Below are densities of states near the Fermi level of 9 crystals that contain silicon, calculated with LAK using VASP 6.6.1. Relaxation was done separately, with PBEsol. The mean atomic mass is not a computed result, it follows from the formula. Calculations like these don't show whether all of these crystals can be made, and some exist only on paper.

| crystal | structure | DOS within 0.2 eV of the Fermi level (states/eV per atom) | mean atomic mass (u) |
|---|---|---|---|
| HfTi2Si3 | Cmmm | 0.475 | 60 |
| Ti2TaVSi4 | Pmm2 | 0.490 | 55 |
| Zr2TaNbSi4 | Pmmm | 0.427 | 71 |
| Si3Ge2SnC2 | Cm | 0.220 | 47 |
| LaIr2Si2 | I4/mmm | 0.329 | 116 |
| TaSiC2 | R3m | 0.350 | 58 |
| ScCo2Si2 | I4/mmm | 0.361 | 44 |
| CoNiRuSi6 | Imm2 | 0.303 | 43 |
| ZrNiSiGe | Pmn2_1 | 0.263 | 63 |

Sorting by the mean atomic mass does not sort the density of states near the Fermi level in any clear way. Ti2TaVSi4 has the highest density of states near the Fermi level (0.490 states/eV per atom), Si3Ge2SnC2 the lowest (0.220 states/eV per atom).